We calculated the mean nearest-neighbour distance, ionisation energy, electron affinity and minimum direct gap of 15 films that contain selenium with LDA, using VASP. The table shows the results.

<table>
<tr><th>crystal</th><th>crystal structure</th><th>film</th><th>mean nearest-neighbour distance (Å)</th><th>ionisation energy (eV)</th><th>electron affinity (eV)</th><th>minimum direct gap (eV)</th></tr>
<tr><td>Si5Se2O8(001)</td><td>–</td><td>9 Å, Se at the surface</td><td>1.67</td><td>6.7</td><td>4.467</td><td>2.2</td></tr>
<tr><td>LiBSe2(11-20)</td><td>P3m1</td><td>5.3 Å</td><td>2.07</td><td>5.2</td><td>4.248</td><td>1.2</td></tr>
<tr><td>Zn4SeS3(11-20)</td><td>P3m1</td><td>7.6 Å</td><td>2.26</td><td>6.2</td><td>3.703</td><td>2.5</td></tr>
<tr><td>MgZn2SeS2(010)</td><td>–</td><td>12 Å, Se at the surface</td><td>2.31</td><td>5.8</td><td>3.686</td><td>2.1</td></tr>
<tr><td>Bi2SeO2(101)</td><td>I4/mmm</td><td>11.0 Å</td><td>2.34</td><td>4.8</td><td>3.474</td><td>1.4</td></tr>
<tr><td>Mg2SeS(11-20)</td><td>R3m</td><td>18.2 Å</td><td>2.43</td><td>6.4</td><td>3.622</td><td>2.8</td></tr>
<tr><td>Mg4Se3S(11-20)</td><td>R3m</td><td>10.3 Å</td><td>2.46</td><td>6.4</td><td>3.629</td><td>2.7</td></tr>
<tr><td>Ge2Sb2Se5(010)</td><td>Cm</td><td>5.6 Å</td><td>2.54</td><td>4.7</td><td>3.865</td><td>0.8</td></tr>
<tr><td>GaTlSe2(100)</td><td>I4/mcm</td><td>7.8 Å</td><td>2.60</td><td>5.9</td><td>5.138</td><td>0.9</td></tr>
<tr><td>Hg2TeSe(11-20)</td><td>P3m1</td><td>6.6 Å</td><td>2.63</td><td>5.5</td><td>4.477</td><td>1.0</td></tr>
<tr><td>MgSe(001)</td><td>rock salt</td><td>13.6 Å</td><td>2.66</td><td>5.4</td><td>3.731</td><td>2.1</td></tr>
<tr><td>Sb4Te3Se3(010)</td><td>Cm</td><td>6.2 Å</td><td>2.69</td><td>4.8</td><td>4.496</td><td>0.3</td></tr>
<tr><td>Pb5SeS4(110)</td><td>I4/mmm</td><td>11.8 Å</td><td>2.77</td><td>4.6</td><td>3.689</td><td>0.9</td></tr>
<tr><td>ScIn3Te2Se2(100)</td><td>–</td><td>8 Å, Se at the surface</td><td>2.81</td><td>5.7</td><td>4.889</td><td>1.0</td></tr>
<tr><td>Sb4Te5Se(110)</td><td>C2/m</td><td>14.2 Å</td><td>2.85</td><td>4.9</td><td>4.757</td><td>0.2</td></tr>
</table>

The highest ionisation energy belongs to Si5Se2O8(001), at 6.7 eV, while Pb5SeS4(110) has the lowest, at 4.6 eV. As a tendency, the ionisation energy increases with the minimum direct gap, so crystals with a larger minimum direct gap mostly show a higher ionisation energy. Compared with GaTlSe2(100), Bi2SeO2(101) has a larger minimum direct gap (1.4 eV against 0.9 eV) but a lower ionisation energy (4.8 eV against 5.9 eV), which runs against the trend. The comparison of Pb5SeS4(110) and Sb4Te5Se(110) gives one more exception. For Pb5SeS4(110), the minimum direct gap is 0.9 eV and the ionisation energy is 4.6 eV, while for Sb4Te5Se(110) they are 0.2 eV and 4.9 eV, so here the larger minimum direct gap comes with an ionisation energy that is lower. Grouping the crystals shows that the 3 which contain antimony reach a mean ionisation energy of 4.8 eV, against 5.7 eV for the others.